### Computed band gap and ionisation energy for a set of films with (001) faces

We start with 13 films with (001) faces. Their band gap and ionisation energy were calculated with r2SCAN in VASP 6.6.1, and the table shows the results.

```
crystal       crystal structure                     film  band gap (eV)  ionisation energy (eV)
Si(001)                    Ia-3         10.0 Å, H-capped           0.64                     4.4
PbTe(001)             rock salt                    9.7 Å           1.12                     4.7
SiGe2(001)                 C2/c          6.5 Å, H-capped           1.44                     4.8
Si3Sn(001)                 Cmcm          6.0 Å, H-capped           1.68                     4.9
InAs(001)                  Pa-3                   11.3 Å           0.61                     5.0
AlN(001)              rock salt                    6.1 Å           3.75                     5.0
BiS2(001)                  C2/m                   22.0 Å           1.47                     5.2
MgHf2O5(001)               Cmcm                   10.4 Å           4.17                     5.6
CsI(001)                      –  12 Å, Cs at the surface           4.53                     5.7
MgGeO3(001)                Pnma                    9.9 Å           2.52                     7.1
AgReO4(001)              I4_1/a                   11.3 Å           2.20                     7.3
HfO2(001)                  Pbca                   15.1 Å           3.83                     7.5
ZnF2(001)                rutile                    6.3 Å           4.47                     8.3
```

The band gap is largest for CsI(001) (4.53 eV) and smallest for InAs(001) (0.61 eV). If you sort the table by band gap, you will find that a larger band gap generally means a higher ionisation energy.

MgHf2O5(001) and AgReO4(001) are an example that does not fit. Although the band gap of MgHf2O5(001) is larger (4.17 eV, versus 2.20 eV for AgReO4(001)), its ionisation energy is lower (5.6 eV, versus 7.3 eV). Compare CsI(001) and ZnF2(001). Their band gap is very similar, 4.53 eV against 4.47 eV, while the ionisation energy is 5.7 eV for CsI(001) and 8.3 eV for ZnF2(001). Averaged over the 3 crystals that contain silicon, the band gap is 1.25 eV. For the remaining crystals the average is 2.87 eV.